Below are electron affinity, ionisation energy, minimum direct gap and mean nearest-neighbour distance of 21 films that contain gallium. All values come from r2SCAN calculations in VASP.

```
crystal            crystal structure    film  electron affinity (eV)  ionisation energy (eV)  minimum direct gap (eV)  mean nearest-neighbour distance (Å)
Al2GaBi3(010)                   Imm2  20.2 Å                    4.13                   4.371                      0.2                               2.7480
GaInSb2(11-20)                   R3m   8.9 Å                    3.92                   4.790                      1.1                               2.6973
Ga3In2Sb5(100)                  Imm2   6.7 Å                    4.44                   4.835                      0.6                               2.6897
Ga3Sb2As(010)                   Imm2   6.3 Å                    4.68                   5.016                      0.8                               2.5354
GaIn2Sb2As(11-20)               P3m1   4.4 Å                    3.69                   5.124                      1.7                               2.6121
Ga2AsN(11-20)                    R3m   5.4 Å                    4.52                   5.136                      0.9                               2.0400
GaAs(110)                zinc blende   6.1 Å                    4.74                   5.257                      1.1                               2.4406
GaIn2P3(010)                    Imm2  12.1 Å                    3.78                   5.282                      1.5                               2.4300
AlGaIn4N6(010)                    Cm  15.3 Å                    4.31                   5.297                      1.0                               1.9872
GaAgO2(11-20)                   R-3m   7.5 Å                    4.27                   5.343                      1.1                               1.9526
Al2Ga3As5(100)                 I-4m2   6.0 Å                    4.85                   5.398                      1.0                               2.4387
GaCuSe2(110)                   I-42d   5.9 Å                    4.61                   5.510                      1.2                               2.3618
Ga4InP5(010)                      Cm   7.8 Å                    4.03                   5.573                      1.8                               2.3504
GaBP2(11-20)                     R3m   7.1 Å                    4.56                   5.589                      1.3                               2.0352
GaIn3P4(010)                      Cm   8.1 Å                    3.67                   5.621                      2.0                               2.4332
Al2GaIn2P5(11-20)                R3m   6.0 Å                    4.77                   5.665                      0.9                               2.3725
GaTlSe2(100)                  I4/mcm   4.0 Å                    4.67                   5.824                      1.1                               2.6387
GaP(11-20)                  wurtzite   5.7 Å                    4.53                   5.913                      1.7                               2.3243
GaAgSe2(110)                   I-42d   6.3 Å                    4.04                   5.937                      1.9                               2.4132
GaAlN2(010)                       Cm   6.3 Å                    3.32                   6.060                      2.7                               1.8381
Al3GaInP5(11-20)                 R3m   3.9 Å                    3.62                   6.096                      2.5                               2.3048
```

Crystals with a higher ionisation energy mostly have a larger minimum direct gap. Against this tendency, Al2GaIn2P5(11-20) has a higher ionisation energy than GaIn2Sb2As(11-20) (5.665 eV against 5.124 eV) and still a smaller minimum direct gap (0.9 eV against 1.7 eV). The highest ionisation energy is found for Al3GaInP5(11-20) and the lowest ionisation energy for Al2GaBi3(010), at 6.096 eV and 4.371 eV. The mean ionisation energy is 4.941 eV for the 4 crystals that contain antimony and 5.522 eV for the remainder.